## Results for crystals of space group R3: band gap, density and volume per atom

The table below lists band gap, density and volume per atom for 13 crystals of space group R3, all calculated with r2SCAN in VASP.

| crystal | band gap (eV) | density (g/cm³) | volume per atom (Å³) |
|---|---|---|---|
| Cd6Se5S | 1.15 | 5.4 | 28.318 |
| Ag6AsPS6 | 1.40 | 5.2 | 21.408 |
| Nb3AlPtW3 | 0.00 | 13.3 | 16.393 |
| Co4Se5S3 | 0.00 | 6.6 | 15.209 |
| KNaTa2O6 | 4.96 | 6.1 | 14.043 |
| Ru4SiGe3 | 0.19 | 9.6 | 14.009 |
| Si3Sn3N8 | 1.93 | 5.4 | 12.169 |
| Co3PdSi3Ge | 0.00 | 7.8 | 11.759 |
| LuScAlInO6 | 4.23 | 6.6 | 11.533 |
| ZrHf3WMoN6 | 0.00 | 12.1 | 11.325 |
| AlRu2BiO6 | 0.00 | 7.8 | 11.312 |
| Mg2TiSiO6 | 3.91 | 3.9 | 9.449 |
| GaCuSi2O6 | 0.71 | 5.3 | 8.903 |

The highest density in the table belongs to Nb3AlPtW3 (13.3 g/cm³), the lowest to Mg2TiSiO6 (3.9 g/cm³). The density and the band gap tend to move in opposite directions: where the density is higher, the band gap is mostly smaller.

The tendency does not hold for LuScAlInO6 and GaCuSi2O6. The density is 6.6 g/cm³ for LuScAlInO6 and 5.3 g/cm³ for GaCuSi2O6, while the band gap is 4.23 eV and 0.71 eV respectively, so the band gap of LuScAlInO6 is larger. The same thing happens with KNaTa2O6 and Ag6AsPS6. Here KNaTa2O6 has the higher density, 6.1 g/cm³ against 5.2 g/cm³, yet its band gap is larger: 4.96 eV for KNaTa2O6 and 1.40 eV for Ag6AsPS6. If we split the table, the 3 crystals that contain aluminium average 9.2 g/cm³ in density, the remaining ones 6.7 g/cm³.